The surface energy, density of states near the Fermi level and work function of films with (010) faces

We calculated the surface energy, density of states near the Fermi level and work function of 12 films with (010) faces. The calculations used PBEsol and were run in GPAW 26.7.0.

```
crystal,crystal structure,film,surface energy (J/m²),DOS within 0.2 eV of the Fermi level (states/eV per atom),work function (eV)
TiCoMo(010),Ima2,11.7 Å,2.899,1.19,3.770
FeMo(010),Cmme,8.3 Å,2.800,0.90,4.692
Co2P(010),Pnma,5.2 Å,2.462,1.32,4.981
NbWSi4(010),P2_1/m,6.9 Å,2.377,0.67,4.178
TiTaSi4(010),Amm2,3.5 Å,2.235,0.98,4.714
TiTaAl6(010),C2/m,3.8 Å,2.068,0.95,4.304
NiPdSiGe(010),Pmc2_1,17.7 Å,1.859,0.40,4.333
HfIn(010),Pnma,8.2 Å,1.573,1.05,4.303
Si4GeC(010),Cm,5.4 Å,1.452,0.56,5.080
PdPtSiGe(010),P2_1/m,3.6 Å,1.248,0.66,4.769
ZnAl2Ga2Pt(010),R3m,8.4 Å,1.166,0.47,4.473
TiNbO4(010),Cmmm,13.5 Å,0.572,0.57,4.373
```

At the top of the range in surface energy is TiCoMo(010), with 2.899 J/m². At the bottom is TiNbO4(010), with 0.572 J/m². In general, a higher density of states near the Fermi level goes with a higher surface energy. HfIn(010) and NbWSi4(010) go against this. HfIn(010) has a higher density of states near the Fermi level (1.05 states/eV per atom against 0.67 states/eV per atom), yet its surface energy is lower (1.573 J/m² against 2.377 J/m²). NbWSi4(010) and PdPtSiGe(010) are close in density of states near the Fermi level, at 0.67 states/eV per atom and 0.66 states/eV per atom. In surface energy they are far apart, at 2.377 J/m² and 1.248 J/m².